## Calculated effective hole mass and band gap for crystals that contain tin

For 14 crystals that contain tin I computed the effective hole mass and band gap with r2SCAN in VASP, and the results are collected in the table below. The geometries used here come from an earlier relaxation with PBEsol.

| crystal | structure | hole mass (mₑ) | band gap (eV) |
|---|---|---|---|
| SiGeSn2O8 | Pmmm | 1.771 | 1.8 |
| Ba3Zr2SnO9 | P4/mmm | 1.348 | 3.4 |
| TiSiSn2O8 | Cmm2 | 1.624 | 2.4 |
| Ge4SnTe2S3 | R3m | 0.082 | 0.3 |
| Mg2SiSnN4 | I-4 | 1.085 | 2.6 |
| KSnP | P6_3mc | 0.455 | 1.2 |
| Si5Sn | C2/m | 0.192 | 0.5 |
| Cs2Sn2I3Cl3 | P-4m2 | 0.045 | 0.4 |
| HfSn3O8 | Pmmm | 0.962 | 1.5 |
| Ca2TiSnO6 | Amm2 | 1.481 | 3.2 |
| Si6GeSn5 | Cm | 0.121 | 0.4 |
| Sr3HfSnO7 | I4mm | 1.374 | 3.8 |
| HfSiSn2O8 | I-4 | 3.040 | 3.0 |
| SnSiO4 | I4_1md | 1.405 | 3.1 |

On the whole, a larger effective hole mass goes along with a larger band gap in this set. This does not hold for SiGeSn2O8 and Ba3Zr2SnO9: the effective hole mass of SiGeSn2O8 is larger (1.771 mₑ compared with 1.348 mₑ), but its band gap is smaller, 1.8 eV against 3.4 eV.

HfSiSn2O8 versus Sr3HfSnO7 breaks the pattern too. Although HfSiSn2O8 is the one with the larger effective hole mass (3.040 mₑ, where Sr3HfSnO7 has 1.374 mₑ), its band gap is smaller, with 3.0 eV for HfSiSn2O8 compared with 3.8 eV for Sr3HfSnO7. Splitting the table, the 8 crystals that contain oxygen come to a mean effective hole mass of 1.626 mₑ, and the others to 0.330 mₑ. HfSiSn2O8 has the largest effective hole mass in the table at 3.040 mₑ, while Cs2Sn2I3Cl3 has the smallest at 0.045 mₑ. Whether all of these crystals can actually be made is not something these calculations can answer, and some have so far existed only on paper.